Crystals with the zinc-blende structure: mean nearest-neighbour distance, cohesive energy and density

For 10 crystals with the zinc-blende structure, we calculated the mean nearest-neighbour distance, cohesive energy and density with AFQMC, using the unnamed code. The results are collected in the table below. Keep in mind that the mean atomic mass comes from the formula alone, not from the calculations.

```
crystal	mean nearest-neighbour distance (Å)	mean atomic mass (u)	cohesive energy (eV/atom)	density (g/cm³)
SiC	1.89	20	6.468	3.21
AlN	1.90	20	5.803	3.23
AlAs	2.46	51	3.884	3.69
SiGe	2.39	50	4.368	3.96
GaP	2.35	50	3.761	4.16
InP	2.54	73	3.390	4.80
CdS	2.53	72	2.863	4.81
ZnSe	2.45	72	2.866	5.29
CdSe	2.63	96	2.590	5.66
PbTe	3.13	167	2.955	5.90
```

As a rule, the mean atomic mass tends to be higher where the mean nearest-neighbour distance is larger. An example that does not fit is AlAs, whose mean nearest-neighbour distance (2.46 Å) is larger than that of ZnSe (2.45 Å), although its mean atomic mass (51 u) is lower than that of ZnSe (72 u). The largest mean nearest-neighbour distance belongs to PbTe, at 3.13 Å. The smallest belongs to SiC, at 1.89 Å.